Shown below are 6 films that contain vanadium with their maximum atomic spin moment, surface energy and electron affinity. All values were calculated with r2SCAN using the unnamed plane-wave code.

```
crystal        crystal structure    film  max. spin moment of an atom (μB)  surface energy (J/m²)  electron affinity (eV)
NbVO4(110)                I4_1md   9.4 Å                               1.5                   1.12                   5.233
MgVO3(010)                  Cmcm  15.2 Å                               0.8                   0.88                   3.754
HfVO4(010)                  Cmmm   6.6 Å                               0.9                   0.75                   5.228
Mg4VO5(001)                 I4/m   4.2 Å                               2.4                   1.13                   1.648
V2Mn2O7(010)                C2/m   4.3 Å                               3.9                   0.83                   3.959
VTl2CS(11-20)              P-6m2   3.5 Å                               1.0                   0.63                   3.016
```

The electron affinity ranges from 1.648 eV for Mg4VO5(001) to 5.233 eV for NbVO4(110). In this table, the electron affinity and the surface energy show no clear relation to each other. NbVO4(110) and HfVO4(010) have nearly the same electron affinity (5.233 eV and 5.228 eV) but clearly different values of the surface energy: 1.12 J/m² and 0.75 J/m².